### Crystals of space group P31m, band gaps

I calculated the band gaps of 9 crystals of space group P31m with PBE0@PBE, using GPAW, and collected the results in the table below. Before these calculations, the crystal structures were relaxed with PBEsol. The mean atomic mass follows from the chemical formula alone, so it is not a computed result.

```
crystal     mean atomic mass (u)  band gap (eV)
SiSn5C6                    57.81            3.0
Al6SbAs5                   54.86            2.7
K3Nb3B2O12                 30.48            5.0
Si5PbC6                    34.97            3.7
Si5GeC6                    23.76            3.9
Al6Sb5As                   70.47            2.2
Al3Ga2BN6                  26.27            5.4
Si5SnC6                    27.60            3.9
Al3GaB2N6                  21.36            6.0
```

The band gap ranges from 2.2 eV for Al6Sb5As up to 6.0 eV for Al3GaB2N6. The band gap and the mean atomic mass tend to run against each other: where the band gap is larger, the mean atomic mass is mostly lower. Compare K3Nb3B2O12 with Si5GeC6. With 5.0 eV against 3.9 eV, K3Nb3B2O12 has a larger band gap, yet its mean atomic mass of 30.48 u is higher than the 23.76 u of Si5GeC6. Of the crystals in the table, 3 contain boron. Their mean band gap is 5.5 eV, while the others average 3.2 eV.